### Elastic constant C13 and maximum zone-centre phonon frequency without LO shift of crystals of two elements, calculated values

I computed the elastic constant C13 and maximum zone-centre phonon frequency without LO shift for 14 crystals of two elements with rigid-ion Morse, using LAMMPS 22 Jul 2025, and collect the results in the following table.

| crystal | structure | C13 (GPa) | max. phonon at Γ, no LO shift (cm⁻¹) |
|---|---|---|---|
| SiO2 | P4_2/mnm | 248 | 1038.0 |
| GeO2 | P4_2/mnm | 184 | 974.6 |
| ZrO2 | P4_2/mnm | 183 | 929.5 |
| ZrO2 | rutile | 183 | 929.1 |
| Al2O3 | R-3c | 150 | 925.8 |
| Sc2O3 | R-3c | 147 | 755.0 |
| TiO2 | rutile | 145 | 882.5 |
| SnO2 | rutile | 131 | 857.2 |
| SnO2 | P4_2/mnm | 131 | 857.3 |
| ZrO2 | I4_1/amd | 120 | 884.5 |
| MgO | P4_2/mnm | 109 | 679.2 |
| MgO | wurtzite | 103 | 611.4 |
| SiO2 | R32 | 71 | 1041.8 |
| SiO2 | P3_121 | 12 | 1052.1 |

The maximum zone-centre phonon frequency without LO shift is highest for SiO2 (P3_121), with 1052.1 cm⁻¹, and lowest for MgO (wurtzite), with 611.4 cm⁻¹. I looked for a connection between the elastic constant C13 and the maximum zone-centre phonon frequency without LO shift but see none that is clear.

The 3 crystals that contain silicon have a mean maximum zone-centre phonon frequency without LO shift of 1044.0 cm⁻¹. For the others the mean is 844.2 cm⁻¹. When I follow one element down its group, the maximum zone-centre phonon frequency without LO shift decreases without exception: SiO2 (P4_2/mnm) 1038.0 cm⁻¹, GeO2 974.6 cm⁻¹, SnO2 (P4_2/mnm) 857.3 cm⁻¹.